Calculations with PBE+D3, run in SIESTA 5.4.2, supply the electron affinity and minimum direct gap of the 12 films that contain gallium in the table. We take the geometries from an earlier relaxation with PBEsol.

```
crystal,crystal structure,film,electron affinity (eV),minimum direct gap (eV)
Al3Ga2SbAs4(11-20),R3m,6.1 Å,4.81,0.16
GaBSbAs(11-20),R3m,7.7 Å,4.16,0.99
AlGa4Sb5(11-20),R3m,8.7 Å,3.77,1.12
AlGaInSb3(11-20),P3m1,8.9 Å,3.75,1.19
AlGaInN3(001),P2_1,4.9 Å,4.38,1.39
GaP(10-10),wurtzite,10.0 Å,3.63,1.54
GaAlAs2(11-20),P3m1,10.0 Å,3.82,1.61
Ga5AsP4(11-20),R3m,7.8 Å,4.02,1.65
GaN(10-10),–,"14 Å, Ga at the surface",3.85,1.76
GaIn2As3(11-20),P3m1,4.2 Å,3.40,1.90
GaInP2(11-20),P3m1,4.0 Å,3.64,1.99
GaIn3P4(11-20),R3m,4.1 Å,3.43,2.09
```

The electron affinity and the minimum direct gap mostly move in opposite directions in this table. Compare Ga5AsP4(11-20) with AlGaInSb3(11-20): the electron affinity of Ga5AsP4(11-20), 4.02 eV, exceeds that of AlGaInSb3(11-20), 3.75 eV, yet the minimum direct gap of Ga5AsP4(11-20), 1.65 eV, is larger than the 1.19 eV of AlGaInSb3(11-20).